Below are 7 crystals of space group Ima2. For each one the table gives the formation energy, mean nearest-neighbour distance, maximum zone-centre phonon frequency without LO shift and minimum optical phonon frequency, as calculated with PET-OMat-S in UPET 0.3.1.

| crystal | formation energy (eV/atom) | mean nearest-neighbour distance (Å) | max. phonon at Γ, no LO shift (cm⁻¹) | min. optical phonon at Γ (cm⁻¹) |
|---|---|---|---|---|
| CoNiB | -0.24 | 2.1186 | 505.0 | 149.5 |
| HfMoSi | -0.51 | 2.6174 | 383.0 | 113.7 |
| FeNiB | -0.24 | 2.1351 | 501.8 | 88.1 |
| CoPtB | -0.09 | 2.0938 | 520.2 | 28.8 |
| RbNaGeAs2 | -0.31 | 2.7816 | 256.9 | 11.8 |
| CoPdB | -0.04 | 2.1268 | 460.9 | -111.3 |
| ZnGeN2 | 0.18 | 1.8748 | 825.7 | -168.0 |

There is a general tendency for the mean nearest-neighbour distance to be smaller in crystals whose formation energy is higher. Exceptions exist. Take RbNaGeAs2: its formation energy, -0.31 eV/atom, is higher than that of HfMoSi, -0.51 eV/atom. Yet its mean nearest-neighbour distance, 2.7816 Å, is larger than that of HfMoSi, 2.6174 Å. In the series CoNiB -0.24 eV/atom, CoPdB -0.04 eV/atom, CoPtB -0.09 eV/atom, only one element changes, moving down its group, but the formation energy does not move in one direction all the way. The table spans formation energy values from -0.51 eV/atom for HfMoSi up to 0.18 eV/atom for ZnGeN2.

Any negative entry among the phonon frequencies below marks an imaginary frequency, which tells us this form of the structure is not stable.